## Maximum atomic spin moment and band gap of crystals of space group Fm-3m

Let us work through a set of 9 crystals of space group Fm-3m. Their maximum atomic spin moment and band gap were calculated with SIESTA at the PBE+U level and are listed below. The atomic positions and cell shapes were taken from a relaxation with PBEsol. Note the difference in kind here: the mean atomic mass comes from the formula alone, not from the calculations.

```
crystal,mean atomic mass (u),max. spin moment of an atom (μB),band gap (eV)
Ca2TiMnO6,27.9,2.7,1.5
Ca2NiMoO6,33.1,1.7,1.6
Sr2TiMnO6,37.4,2.8,1.3
Sr2NiMoO6,42.6,1.7,1.8
Ba2TiMnO6,47.3,2.8,1.0
Ba2NiMoO6,52.5,1.7,2.1
Ba2TaFeO6,60.7,4.1,1.4
Ba2NiWO6,61.3,1.7,2.8
NiMoPb2O6,66.5,1.7,1.6
```

As a rule, a larger maximum atomic spin moment tends to come with a smaller band gap in this table, though not in every case. An exception appears with Ba2TaFeO6 and Ba2TiMnO6. Although Ba2TaFeO6 has the larger maximum atomic spin moment (4.1 μB against 2.8 μB), its band gap of 1.4 eV is larger than the 1.0 eV of Ba2TiMnO6.

A simple case is Ca2TiMnO6 1.5 eV, Sr2TiMnO6 1.3 eV, Ba2TiMnO6 1.0 eV. Moving down the group, the band gap decreases at every step. The band gap ranges from 1.0 eV for Ba2TiMnO6 up to 2.8 eV for Ba2NiWO6.